### Calculated maximum gap near the Fermi level and maximum atomic spin moment of point defects in crystals that contain oxygen

This table records the maximum gap near the Fermi level and maximum atomic spin moment calculated for 6 point defects in crystals that contain oxygen. VASP was used with BEEF-vdW throughout. All crystals were taken in structures that had already been relaxed with r2SCAN.

```
crystal   crystal structure                      defect  max. gap near the Fermi level (eV)  max. spin moment of an atom (μB)
SrHfO3               I4/mcm   K-doped, cell of 30 atoms                               4.232                              0.07
BaZrO3     cubic perovskite   P-doped, cell of 40 atoms                               1.387                              0.32
Ta2VO6             P4_2/mnm  Bi-doped, cell of 36 atoms                               0.361                              2.18
AlCuO2             P6_3/mmc  Zn-doped, cell of 32 atoms                               1.211                              0.18
In2Si2O7               C2/m  As-doped, cell of 44 atoms                               0.796                              0.35
YGaO3                  Pnma  Zn-doped, cell of 40 atoms                               3.815                              0.15
```

The largest maximum atomic spin moment in the table, 2.18 μB, was found for Bi-doped Ta2VO6. The smallest, 0.07 μB, was found for K-doped SrHfO3. Where the maximum atomic spin moment was larger, the maximum gap near the Fermi level was usually smaller. One counterexample was P-doped BaZrO3, whose maximum atomic spin moment of 0.32 μB was larger than that of Zn-doped AlCuO2, at 0.18 μB. Its maximum gap near the Fermi level, 1.387 eV, was nevertheless larger than the 1.211 eV found for Zn-doped AlCuO2.